**Volume per atom, Poisson's ratio and Debye temperature for a set of crystals of space group Cmm2**

We computed the volume per atom, Poisson's ratio and Debye temperature of 8 crystals of space group Cmm2 with PBE in VASP. The values are listed below.

| crystal | volume per atom (Å³) | Poisson's ratio | elastic Debye temperature (K) |
|---|---|---|---|
| Hf2SiSnO8 | 11.42 | 0.28 | 562 |
| Sc2Al3In3N8 | 13.50 | 0.32 | 496 |
| NbW2Mo3 | 16.25 | 0.30 | 397 |
| Ga2In2AsP3 | 24.26 | 0.26 | 325 |
| Ga2In2SbP3 | 25.79 | 0.26 | 295 |
| MgZn2CdTe2Se2 | 29.01 | 0.32 | 209 |
| Mg2ZnCdTe2Se2 | 30.03 | 0.33 | 203 |
| Na3LiBr2Cl2 | 30.45 | 0.40 | 141 |

In this set, the ranking by volume per atom is the ranking by Debye temperature turned around. PBE usually gives volumes slightly larger than measured ones, and so densities that are slightly too low.